Below are the formation energy, volume per atom and density of 17 crystals of space group R3 that contain lead. All values were calculated with PBEsol in GPAW 26.7.0.

| crystal | formation energy (eV/atom) | volume per atom (Å³) | density (g/cm³) |
|---|---|---|---|
| Ti2MnPbO6 | -2.306 | 11.493 | 6.6 |
| MnCo3Ge3Pb | 0.014 | 13.683 | 10.0 |
| Zn2GePbO6 | -1.353 | 10.927 | 7.7 |
| CsKPbH6O6 | -1.234 | 11.742 | 4.5 |
| TiFe2PbO6 | -1.719 | 11.257 | 6.8 |
| ScAlSnPbO6 | -2.328 | 11.942 | 6.9 |
| Cd3Au9SnPb2 | -0.090 | 21.323 | 13.7 |
| MnGa3Co3Pb | -0.004 | 13.859 | 9.7 |
| NiPbBi2O6 | -0.999 | 13.610 | 9.5 |
| Ru4Ge3Pb | -0.053 | 15.228 | 11.3 |
| GaAu4Pb | -0.025 | 19.611 | 15.0 |
| Al2SnPbO6 | -2.138 | 10.938 | 7.2 |
| MnCo3Si3Pb | -0.187 | 12.590 | 8.6 |
| Pt4Pb7Sb | -0.157 | 24.876 | 13.1 |
| MnCo3Sn3Pb | 0.183 | 16.004 | 10.3 |
| HfFe2PbO6 | -1.828 | 11.789 | 8.4 |
| Fe2SnPbO6 | -1.300 | 11.845 | 7.5 |

As a tendency, crystals with a larger volume per atom also showed a higher density. One exception was CsKPbH6O6: its volume per atom was larger than that of Zn2GePbO6 (11.742 Å³ against 10.927 Å³), yet its density was lower (4.5 g/cm³ against 7.7 g/cm³). The density follows from the mean atomic mass (in u) divided by the volume per atom (in Å³), times 1.6605 for g/cm³.